Point defects in crystals that contain titanium: distance to the site's neighbours, change in volume per atom and gap between filled and empty levels

Each row holds one of 6 point defects in crystals that contain titanium. The columns give the distance to the site's neighbours, change in volume per atom and gap between filled and empty levels, calculated with PBEsol in VASP.

\begin{tabular}{lrrrrr}
\hline
crystal & crystal structure & defect & mean distance to neighbours (Å) & change in volume (\%) & gap between filled and empty levels (eV) \\
\hline
MgTiAu2Ge2 & R3m & P-doped, cell of 24 atoms & 2.888 & 0.0 & 0.00 \\
Ti2AlNi2Sb & R3m & Zr-doped, cell of 24 atoms & 2.775 & 1.6 & 0.47 \\
TiCdAsP & R3m & 25\% O & 2.327 & -6.5 & 0.00 \\
Sr2TiO4 & I4/mmm & Bi-doped, cell of 35 atoms & 2.154 & 4.9 & 0.26 \\
HfTiSi2C4 & P3m1 & Ga-doped, cell of 32 atoms & 2.062 & 1.1 & 0.00 \\
Li4TiO4 & Cmcm & In-doped, cell of 36 atoms & 2.040 & 2.1 & 0.02 \\
\hline
\end{tabular}

The change in volume per atom and the gap between filled and empty levels tend to rise together. Where the change in volume per atom is larger, the gap between filled and empty levels is mostly larger too. Bi-doped Sr2TiO4 and Zr-doped Ti2AlNi2Sb go against this tendency. Bi-doped Sr2TiO4 has the larger change in volume per atom of the two (4.9 % against 1.6 %). Yet its gap between filled and empty levels is smaller (0.26 eV against 0.47 eV).